### Point defects in crystals that contain silicon and their change in volume per atom, distance to the site's neighbours and density of states near the Fermi level

The table lists change in volume per atom, distance to the site's neighbours and density of states near the Fermi level for 16 point defects in crystals that contain silicon. All values were calculated with LAK in VASP.

```
crystal      crystal structure                                            defect  change in volume (%)  mean distance to neighbours (Å)  DOS within 0.4 eV of the Fermi level (states/eV per atom)
SiC                         Cm                         B-doped, cell of 30 atoms                  0.68                            1.915                                                       0.04
Si5Ge3Sn3C5                 Pm                                             20% B                  1.36                            1.924                                                       0.07
Si3C                      P3m1                         O-doped, cell of 36 atoms                 −0.93                            2.160                                                       0.11
Si4GeC3                     Cm                                          16.7% As                  8.00                            2.413                                                       0.09
CoNiSi4                   Pmmn                        Pt-doped, cell of 24 atoms                  2.98                            2.462                                                       0.15
NiSi                     P2_13                                            25% Ge                  4.07                            2.469                                                       0.36
NiPt4Si5                  P3m1                                            20% Al                  0.36                            2.521                                                       0.34
SiGeSn                    P3m1                                            25% Ga                 −3.39                            2.540                                                       0.18
NiSi2                   I4/mmm  25% Au, −0.75% biaxial strain in the (001) plane                  8.60                            2.544                                                       0.31
Si3Ge4Sn3C2               Pmm2                                            25% As                  0.82                            2.566                                                       0.26
NiPdSiGe                  Pmm2                                            25% Cu                  1.25                            2.695                                                       0.35
PdPt3Si4                Pmc2_1                                          16.7% Ga                  1.47                            2.743                                                       0.30
Pt2SiGe                 P2_1/m                                            25% As                  1.56                            2.772                                                       0.30
WSiGe                       Cm                                          16.7% Bi                  4.87                            2.825                                                       0.20
NbWSiC                    Pmm2                        As-doped, cell of 32 atoms                  0.35                            2.863                                                       0.39
TaNbSi2                   Pmm2                                            25% As                  3.15                            2.943                                                       0.46
```

Of all entries, TaNbSi2 with 25% As has the highest density of states near the Fermi level (0.46 states/eV per atom) and B-doped SiC the lowest (0.04 states/eV per atom). On the whole, density of states near the Fermi level follows distance to the site's neighbours: where the distance to the site's neighbours is larger, the density of states near the Fermi level tends to be higher. WSiGe with 16.7% Bi and NiSi with 25% Ge go against this: WSiGe with 16.7% Bi has the larger distance to the site's neighbours of the two (2.825 Å against 2.469 Å), yet its density of states near the Fermi level is lower, 0.20 states/eV per atom against 0.36 states/eV per atom. The mean density of states near the Fermi level is 0.16 states/eV per atom among the 6 crystals that contain carbon and 0.29 states/eV per atom among the others. Similar distances to the site's neighbours (2.825 Å for WSiGe with 16.7% Bi, 2.863 Å for As-doped NbWSiC) do not bring similar densities of states near the Fermi level here: 0.20 states/eV per atom against 0.39 states/eV per atom.